## Results for point defects in crystals that contain zinc: defect formation energy and gap between filled and empty levels

We calculated the defect formation energy and gap between filled and empty levels of 8 point defects in crystals that contain zinc with PBEsol, using GPAW. The values are collected below.

```
crystal     crystal structure                                                                                               defect  defect formation energy (eV)  gap between filled and empty levels (eV)
ZnS                       R3m                                                           Zn vacancy (site 1 of 4), cell of 31 atoms                          4.04                                     0.000
MgZn3O4                    Pm                                                            O vacancy (site 1 of 4), cell of 31 atoms                          3.84                                     2.176
ZnCdTe2                   R3m  Zn-on-Te antisite (next to 1 Cd and 3 Zn), −3% biaxial strain in the (0001) plane, cell of 28 atoms                          3.26                                     0.156
Zn5Te2S3                   C2                                                           Zn vacancy (site 3 of 3), cell of 39 atoms                          2.53                                     0.736
Zn5Te3S2                  R3m                                                           Zn vacancy (site 2 of 5), cell of 29 atoms                          1.72                                     0.000
Na2MgZnAs2              P-4m2                              H interstitial, −2% biaxial strain in the (001) plane, cell of 25 atoms                          1.26                                     0.000
MgZn2CdO4                  Pm                                                                     H interstitial, cell of 33 atoms                          0.35                                     0.000
CaZn2P2                 P-3m1                                                                  Ca-on-Zn antisite, cell of 30 atoms                         -0.15                                     0.824
```

We see no clear link between the defect formation energy and the gap between filled and empty levels among these crystals. Only neutral defects are considered. Their energies assume atoms are exchanged with the pure elements.